Calculated Fermi velocities of crystals of space group P4/mmm

Below are 12 crystals of space group P4/mmm. Their Fermi velocities come from calculations with LDA in VASP. We did not calculate the mean atomic mass. It comes directly from the formula of each crystal.

| crystal | mean Fermi velocity (×10⁵ m/s) | mean atomic mass (u) |
|---|---|---|
| Sc2HfFe | 2.638 | 81.1 |
| ZrVGe2 | 2.607 | 71.9 |
| ScTiN2 | 6.700 | 30.2 |
| WBrO2 | 5.950 | 73.9 |
| TiNiSi2 | 4.380 | 40.7 |
| TiMoN2 | 5.743 | 43.0 |
| TaVC2 | 5.315 | 64.0 |
| MnIr | 4.398 | 123.6 |
| NiSi | 4.880 | 43.4 |
| TiRuSi2 | 4.618 | 51.3 |
| TiAl2Ni | 3.828 | 40.1 |
| MgTi | 2.794 | 36.1 |

In this table, the Fermi velocity and the mean atomic mass do not seem to be related. A similar Fermi velocity does not mean a similar mean atomic mass. TiNiSi2 and MnIr have 4.380 ×10⁵ m/s and 4.398 ×10⁵ m/s for Fermi velocity. For mean atomic mass they have 40.7 u and 123.6 u.